How films with (11-20) faces compare in ionisation energy, surface energy, band gap and mean nearest-neighbour distance

What follows are the calculated ionisation energy, surface energy, band gap and mean nearest-neighbour distance of 9 films with (11-20) faces. The method was PBE, and the program was SIESTA 5.4.2.

<table>
<tr><th>crystal</th><th>crystal structure</th><th>film</th><th>ionisation energy (eV)</th><th>surface energy (J/m²)</th><th>band gap (eV)</th><th>mean nearest-neighbour distance (Å)</th></tr>
<tr><td>LiTaO3(11-20)</td><td>R3c</td><td>7.7 Å</td><td>6.882</td><td>1.4</td><td>3.031</td><td>1.9155</td></tr>
<tr><td>CdS(11-20)</td><td>wurtzite</td><td>8.4 Å</td><td>6.059</td><td>0.4</td><td>2.014</td><td>2.5126</td></tr>
<tr><td>MgZnHgS3(11-20)</td><td>P3m1</td><td>7.9 Å</td><td>5.951</td><td>0.4</td><td>2.031</td><td>2.4043</td></tr>
<tr><td>CdZnS2(11-20)</td><td>R3m</td><td>9.9 Å</td><td>5.901</td><td>0.4</td><td>2.042</td><td>2.3933</td></tr>
<tr><td>Cd2PCl(11-20)</td><td>P3m1</td><td>4.3 Å</td><td>5.477</td><td>0.2</td><td>2.018</td><td>2.4992</td></tr>
<tr><td>AlGaAsN(11-20)</td><td>P3m1</td><td>3.6 Å</td><td>5.350</td><td>0.1</td><td>2.227</td><td>1.9885</td></tr>
<tr><td>Ga2SbP(11-20)</td><td>P3m1</td><td>4.1 Å</td><td>5.208</td><td>0.3</td><td>1.584</td><td>2.4227</td></tr>
<tr><td>ZnSiP2(11-20)</td><td>R3m</td><td>7.6 Å</td><td>5.167</td><td>0.6</td><td>0.607</td><td>2.2552</td></tr>
<tr><td>Mg3Bi2(11-20)</td><td>P-3m1</td><td>4.7 Å</td><td>4.342</td><td>0.4</td><td>1.135</td><td>2.9425</td></tr>
</table>

LiTaO3(11-20) has the largest band gap in the table. The smallest belongs to ZnSiP2(11-20). Look down the table, and a pattern appears. A larger band gap generally goes with a higher ionisation energy. AlGaAsN(11-20) and CdS(11-20) go against this tendency. AlGaAsN(11-20) has the larger band gap, 2.227 eV against 2.014 eV. Yet its ionisation energy is lower, 5.350 eV against 6.059 eV. Split the table in two. The 3 crystals that contain phosphorus average 1.403 eV in band gap, and the remaining ones average 2.080 eV.